The table lists the ionisation energy and band gap of 6 films that contain aluminium. We calculate all values with optB86b-vdW in VASP 6.6.1. We first relax all structures with r2SCAN and then carry out the calculations on them.

\begin{tabular}{lrrrr}
\hline
crystal & crystal structure & film & ionisation energy (eV) & band gap (eV) \\
\hline
AlN(10-10) & wurtzite & 10.8 Å & 5.786 & 2.630 \\
GaAlN2(11-20) & R3m & 9.4 Å & 5.807 & 2.016 \\
Al2BAsP2(100) & I-4m2 & 3.6 Å & 5.234 & 1.671 \\
AlGaPN(11-20) & P3m1 & 7.0 Å & 5.397 & 1.198 \\
AlInP2(100) & P-4m2 & 10.0 Å & 5.432 & 0.968 \\
AlGa2As3(11-20) & P3m1 & 10.0 Å & 5.182 & 0.801 \\
\hline
\end{tabular}

The highest ionisation energy we find is that of GaAlN2(11-20), 5.807 eV, and the lowest ionisation energy is that of AlGa2As3(11-20), 5.182 eV. As a rule, the table shows a larger band gap for crystals whose ionisation energy is higher. The trend breaks for AlInP2(100) and Al2BAsP2(100). Although the ionisation energy of AlInP2(100) is higher (5.432 eV, compared with 5.234 eV for Al2BAsP2(100)), the band gap of AlInP2(100) is smaller (0.968 eV, compared with 1.671 eV).